The table below lists the maximum atomic spin moment and work function of 9 films with (111) faces. All values were calculated with AM05 in SIESTA 5.4.2. The crystal structures themselves come from an earlier relaxation with PBEsol, a separate method.

```
crystal	crystal structure	film	max. spin moment of an atom (μB)	work function (eV)
Fe(111)	bcc	8.9 Å	2.907	3.55
FeNi3(111)	–	8 Å, Ni at the surface	2.944	4.79
Fe2Co3Ni3(111)	–	8 Å, Co at the surface	2.784	4.81
Co(111)	–	8 Å, Co at the surface	1.687	4.91
FeCo(111)	–	8 Å, Fe at the surface	2.397	4.95
CoPd(111)	–	8 Å, Pd at the surface	1.722	5.10
Fe2Ni3Pd3(111)	–	8 Å, Pd at the surface	3.029	5.12
CoAu(111)	–	8 Å, Au at the surface	1.635	5.28
Fe2Ni3Pt3(111)	–	8 Å, Pt at the surface	2.950	5.35
```

If you compare the maximum atomic spin moment with the work function, no clear pattern shows up in this table. Fe(111) and Fe2Ni3Pt3(111) are close in maximum atomic spin moment, 2.907 μB against 2.950 μB, yet they differ clearly in work function, 3.55 eV against 5.35 eV. The largest work function belongs to Fe2Ni3Pt3(111) (5.35 eV), and the smallest to Fe(111) (3.55 eV).